**Table of calculated surface energy, band gap, electron affinity and ionisation energy: films that contain arsenic**

Using Quantum ESPRESSO 7.5 with PBEsol, we calculated the surface energy, band gap, electron affinity and ionisation energy of 10 films that contain arsenic. The table summarizes the values.

| crystal | crystal structure | film | surface energy (J/m²) | band gap (eV) | electron affinity (eV) | ionisation energy (eV) |
|---|---|---|---|---|---|---|
| Ga2SbAs(11-20) | R3m | 4.2 Å | 0.5 | 1.20 | 3.830 | 5.03 |
| Ga3InSbAs3(010) | Cm | 10.4 Å | 0.6 | 0.62 | 4.214 | 4.84 |
| GaIn4As4P(11-20) | R3m | 6.3 Å | 0.6 | 0.39 | 4.622 | 5.01 |
| GaIn4As2P3(11-20) | R3m | 8.3 Å | 0.6 | 1.16 | 3.967 | 5.13 |
| GaIn4As5(11-20) | R3m | 4.2 Å | 0.5 | 1.50 | 3.647 | 5.15 |
| Ga3InAs2P2(010) | Cm | 8.0 Å | 0.7 | 1.06 | 4.074 | 5.14 |
| Al3GaBiAs3(11-20) | R3m | 10.3 Å | 0.6 | 0.28 | 4.433 | 4.71 |
| In5SbAs3P(11-20) | R3m | 8.7 Å | 0.5 | 0.86 | 4.030 | 4.89 |
| Al2B3As5(11-20) | R3m | 7.2 Å | 0.7 | 0.56 | 4.552 | 5.11 |
| Cd4As2S(11-20) | P3m1 | 4.4 Å | 0.2 | 1.81 | 3.497 | 5.30 |

The band gap and the ionisation energy mostly move in the same direction. A crystal with a larger band gap usually also has a higher ionisation energy. One exception: Ga2SbAs(11-20) has a larger band gap than Ga3InAs2P2(010) (1.20 eV against 1.06 eV), while the ionisation energy of Ga2SbAs(11-20) is lower (5.03 eV against 5.14 eV). The highest ionisation energy in the table belongs to Cd4As2S(11-20) (5.30 eV), and the lowest belongs to Al3GaBiAs3(11-20) (4.71 eV).